## Calculated cohesive energies for crystals of space group R3m

We calculate the cohesive energies of 7 crystals of space group R3m with r2SCAN, running VASP, and collect the results in this table. The calculations do not produce the mean atomic mass. We compute it from the formula.

```
crystal  mean atomic mass (u)  cohesive energy (eV/atom)
AlN                     20.49                       5.81
LiAlO2                  16.48                       5.38
CuCSN                   30.41                       4.67
LiGaO2                  27.17                       4.50
AgCSN                   41.49                       4.31
AuCSN                   63.76                       4.21
ZnBeSe2                 58.08                       3.44
```

ZnBeSe2 shows the lowest cohesive energy (3.44 eV/atom), while AlN shows the highest (5.81 eV/atom). In most cases, a crystal whose mean atomic mass is higher has a lower cohesive energy. AlN breaks the pattern relative to LiAlO2. Its mean atomic mass is higher (20.49 u against 16.48 u), while its cohesive energy is higher (5.81 eV/atom against 5.38 eV/atom). The series CuCSN 4.67 eV/atom, AgCSN 4.31 eV/atom, AuCSN 4.21 eV/atom replaces one element by the next one down its group, and the cohesive energy drops at every step. These results describe crystals that may or may not be made in practice, and some of them exist only on paper.